The following table holds mean nearest-neighbour distance and lattice parameter c of 7 crystals of the NiAs type that contain bismuth, as computed with MACE-MPA-0 in MACE 0.3.16. Unlike the other columns, the mean atomic mass is read off the formula rather than computed.

| crystal | mean nearest-neighbour distance (Å) | c (Å) | mean atomic mass (u) |
|---|---|---|---|
| InBi | 3.1704 | 7.619 | 161.9 |
| DyBi | 3.1919 | 7.595 | 185.7 |
| MnBi | 2.8519 | 5.699 | 132.0 |
| PdBi | 2.8643 | 5.698 | 157.7 |
| PtBi | 2.8513 | 5.588 | 202.0 |
| NiBi | 2.6983 | 5.298 | 133.8 |
| CuBi | 2.7159 | 5.159 | 136.3 |

Among these crystals, InBi shows the largest lattice parameter c (7.619 Å), while CuBi shows the smallest (5.159 Å). The lattice parameter c and the mean nearest-neighbour distance tend to rise together here: a larger lattice parameter c usually comes with a larger mean nearest-neighbour distance. Not every pair follows the pattern. For InBi and DyBi, the lattice parameters c are 7.619 Å and 7.595 Å, so InBi has the larger lattice parameter c, yet the mean nearest-neighbour distances are 3.1704 Å and 3.1919 Å, and the mean nearest-neighbour distance of InBi is the smaller one. The lattice parameter c goes up and down along the group: NiBi 5.298 Å, PdBi 5.698 Å, PtBi 5.588 Å. Only one element differs between neighbours.